## Computed shear modulus, elastic constant C11, elastic constant C33 and minimum direct gap for crystals that contain gallium

All entries are calculated values: the shear modulus, elastic constant C11, elastic constant C33 and minimum direct gap of 11 crystals that contain gallium, computed with LDA using Quantum ESPRESSO 7.5. Not all of these crystals are necessarily makeable, and calculations of this kind do not decide the matter. Some exist only on paper.

```
crystal    structure  shear modulus (GPa)  C11 (GPa)  C33 (GPa)  minimum direct gap (eV)
CsGaF4         I-4m2                   12       53.8         38                      5.6
RbGaF4         I-4m2                   15       62.2         43                      5.4
Ga3As2P        I-4m2                   49      153.4        125                      0.9
Li5GaTeN2     P4/mmm                   25       69.4        164                      0.5
GaP         wurtzite                   55      169.4        196                      1.3
GaBiO3           R3c                   58      273.6        200                      3.2
GaBP2          P-4m2                   87      245.2        238                      0.6
Ga2BP3          P3m1                   68      193.3        252                      1.0
YScGaN3         P3m1                   88      365.5        394                      1.7
ScGaCu2O4      P-3m1                   54      230.1        479                      1.8
Y2Al3GaN6       P3m1                  113      396.5        488                      1.1
```

No crystal in the table exceeds the elastic constant C33 of Y2Al3GaN6 (488 GPa), and none falls below that of CsGaF4 (38 GPa). A higher elastic constant C11 is, for most entries, accompanied by a higher elastic constant C33. This does not apply to every pair. GaBiO3 has a higher elastic constant C11 than Ga2BP3 (273.6 GPa and 193.3 GPa) and nevertheless a lower elastic constant C33 (200 GPa and 252 GPa). The mean elastic constant C33 is 349 GPa for the 3 crystals that contain nitrogen and 196 GPa for all other crystals in the table.